# Results for point defects in crystals that contain phosphorus: maximum gap near the Fermi level and defect formation energy

The table lists the maximum gap near the Fermi level and defect formation energy of 6 point defects in crystals that contain phosphorus, which I calculated with LDA in SIESTA 5.4.2.

```
crystal	crystal structure	defect	max. gap near the Fermi level (eV)	defect formation energy (eV)
Al6As5P	Cm	As vacancy (site 1 of 5), cell of 23 atoms	0.2	3.9
Cd2AsPSe6	–	Se-on-Cd antisite (site 2 of 2), sheet, cell of 30 atoms	0.5	2.6
In2AsP	P-4m2	P vacancy, cell of 31 atoms	0.4	2.5
Ga3In2As2P3	Cm	P vacancy (next to 1 Ga and 3 In), cell of 29 atoms	0.7	2.5
InP	zinc blende	Cu interstitial, cell of 33 atoms	0.6	1.9
LiZnPS4	I-4	Li interstitial, cell of 36 atoms	2.3	-0.6
```

At the top of the range in defect formation energy is the As vacancy in Al6As5P with 3.9 eV, at the bottom the Li interstitial in LiZnPS4 with -0.6 eV. Most crystals with a higher defect formation energy have a smaller maximum gap near the Fermi level. Compared with the P vacancy in In2AsP, the Se-on-Cd antisite in Cd2AsPSe6 has a higher defect formation energy (2.6 eV against 2.5 eV) and still a maximum gap near the Fermi level that is larger (0.5 eV against 0.4 eV).

The pure elements serve as the reference for exchanged atoms, and all defects are neutral.